### Crystals that contain tellurium: minimum direct gaps

The table holds calculated minimum direct gaps. It covers 10 crystals that contain tellurium. The calculations used r2SCAN+D3(BJ) in VASP. A relaxation with LDA preceded these calculations. The mass column needs no calculation. The formula fixes it.

| crystal | structure | minimum direct gap (eV) | mean atomic mass (u) |
|---|---|---|---|
| Pb4Te3Se | P-43m | 0.829 | 161 |
| BiSb3Te4S2 | Cm | 0.249 | 115 |
| Cd4Te3Se | P-43m | 1.174 | 114 |
| Cd2TeSe | P3m1 | 0.751 | 108 |
| Cd6Te2SeS3 | P3m1 | 0.491 | 92 |
| Zn4Te3Se | P-43m | 1.741 | 90 |
| Na2Zn3Te4 | P-43m | 1.623 | 84 |
| Mg4Te3Se | P-43m | 2.792 | 70 |
| Zn6Te2SeS3 | P3m1 | 0.965 | 69 |
| Mg6Te2SeS3 | P3m1 | 2.101 | 48 |

In most cases a higher mean atomic mass goes with a smaller minimum direct gap. This is a tendency, not a law. Not every pair fits. For Zn4Te3Se the mean atomic mass is 90 u and the minimum direct gap is 1.741 eV. For Zn6Te2SeS3 they are 69 u and 0.965 eV. The minimum direct gap of Zn4Te3Se is larger, although its mean atomic mass is higher. Pb4Te3Se is also an exception. Its mean atomic mass is higher than that of Cd6Te2SeS3, 161 u against 92 u. Yet its minimum direct gap is larger: 0.829 eV against 0.491 eV. Mg4Te3Se has the largest minimum direct gap in the table, 2.792 eV. BiSb3Te4S2 has the smallest minimum direct gap, 0.249 eV.